### Sheets that contain tantalum compared by work function and energy above the bulk

Each row of the table belongs to one of 13 sheets that contain tantalum and gives work function and energy above the bulk, calculated with PBE+D3(BJ) in the unnamed plane-wave code.

<table>
<tr><th>crystal</th><th>form</th><th>work function (eV)</th><th>energy above the bulk (J/m²)</th></tr>
<tr><td>Ta3VSe8</td><td>single layer</td><td>4.8</td><td>0.55</td></tr>
<tr><td>TaWS4</td><td>3 layers</td><td>5.9</td><td>0.62</td></tr>
<tr><td>TaS2</td><td>5 layers</td><td>6.0</td><td>0.55</td></tr>
<tr><td>TaBiS4</td><td>4 layers</td><td>6.1</td><td>0.44</td></tr>
<tr><td>TaSn2SeS5</td><td>2 layers</td><td>5.8</td><td>0.36</td></tr>
<tr><td>TaSnS4</td><td>single layer</td><td>5.5</td><td>0.41</td></tr>
<tr><td>TaGaTe4</td><td>3 layers</td><td>4.9</td><td>0.54</td></tr>
<tr><td>Ta2NiS5</td><td>single layer</td><td>5.5</td><td>0.46</td></tr>
<tr><td>TaSnSe4</td><td>3 layers</td><td>5.3</td><td>0.47</td></tr>
<tr><td>TaMoSe4</td><td>single layer</td><td>5.4</td><td>0.60</td></tr>
<tr><td>Ta4MoS10</td><td>2 layers</td><td>5.9</td><td>0.58</td></tr>
<tr><td>TaSnSe2S2</td><td>2 layers</td><td>5.4</td><td>0.43</td></tr>
<tr><td>TaSe2</td><td>5 layers</td><td>5.4</td><td>0.57</td></tr>
</table>

TaWS4 shows the highest energy above the bulk here (0.62 J/m²), TaSn2SeS5 the lowest (0.36 J/m²). Across the table, the energy above the bulk and the work function vary without a clear connection. The 4 crystals that contain tin have a mean energy above the bulk of 0.42 J/m², the others one of 0.55 J/m².